**Minimum optical phonon frequency and band gap of crystals that contain chlorine**

For 11 crystals that contain chlorine, we calculated the minimum optical phonon frequency and band gap with LDA in the unnamed code, and the results are gathered in the table below. The mean atomic mass follows from the formula and does not depend on the calculations.

\begin{tabular}{lrrrr}
\hline
crystal & structure & min. optical phonon at Γ (cm⁻¹) & mean atomic mass (u) & band gap (eV) \\
\hline
PbBiClO2 & Cmcm & 72.97 & 96.7 & 1.916 \\
Na3ClO & Pm-3m & 80.53 & 24.1 & 2.192 \\
Ba2Cl2O & Ibam & 73.21 & 72.3 & 3.016 \\
Pb4ICl7 & Pm & 23.94 & 100.3 & 2.936 \\
Hg4ICl7 & Pm & -76.19 & 98.1 & 0.593 \\
SrBiClO2 & Cmcm & 83.92 & 72.8 & 3.353 \\
Sr4ICl7 & Pm & 49.03 & 60.5 & 4.040 \\
BaBiClO2 & Cmcm & 78.91 & 82.8 & 3.262 \\
CsPbBr2Cl & P4/mmm & -46.31 & 107.1 & 1.209 \\
CdBiClO2 & Cmcm & -38.87 & 77.8 & 1.560 \\
ZrPCl & P3m1 & 144.16 & 52.5 & 1.560 \\
\hline
\end{tabular}

ZrPCl has the highest minimum optical phonon frequency of the table, 144.16 cm⁻¹. At the other end is Hg4ICl7, with −76.19 cm⁻¹. Crystals with a higher mean atomic mass mostly have a lower minimum optical phonon frequency, although this is a tendency rather than a strict rule. An exception appears with BaBiClO2 and Sr4ICl7. The minimum optical phonon frequency of BaBiClO2 is higher (78.91 cm⁻¹, against 49.03 cm⁻¹ for Sr4ICl7), even though BaBiClO2 has the higher mean atomic mass (82.8 u, against 60.5 u). Imaginary phonon frequencies are written in the table as negative numbers. If any appear, the structure cannot be stable in this particular form.